### The minimum optical phonon frequency, maximum zone-centre phonon frequency without LO shift and mean nearest-neighbour distance of crystals of the NiAs type that contain nitrogen from calculation

I ran PET-MAD-S 1.6 calculations in UPET for 7 crystals of the NiAs type that contain nitrogen, and the table gives their minimum optical phonon frequency, maximum zone-centre phonon frequency without LO shift and mean nearest-neighbour distance. Mean atomic masses are taken from the formulas and are not calculated results.

| crystal | min. optical phonon at Γ (cm⁻¹) | max. phonon at Γ, no LO shift (cm⁻¹) | mean atomic mass (u) | mean nearest-neighbour distance (Å) |
|---|---|---|---|---|
| AlN | 202.02 | 780 | 20 | 2.03 |
| TiN | 239.22 | 718 | 31 | 2.15 |
| MoN | 155.24 | 635 | 55 | 2.17 |
| TaN | 126.83 | 673 | 97 | 2.21 |
| NbN | 174.83 | 663 | 53 | 2.21 |
| HfN | 131.77 | 631 | 96 | 2.29 |
| ZrN | 169.47 | 629 | 53 | 2.29 |

The maximum zone-centre phonon frequency without LO shift and the mean nearest-neighbour distance tend to move in opposite directions in this set. An exception to this is TaN. Its maximum zone-centre phonon frequency without LO shift (673 cm⁻¹) is higher than that of MoN (635 cm⁻¹), yet its mean nearest-neighbour distance (2.21 Å) is larger than the 2.17 Å of MoN. The maximum zone-centre phonon frequency without LO shift is highest for AlN (780 cm⁻¹) and lowest for ZrN (629 cm⁻¹). Along TiN 718 cm⁻¹, ZrN 629 cm⁻¹, HfN 631 cm⁻¹, where one element moves down its group, the maximum zone-centre phonon frequency without LO shift follows no steady trend.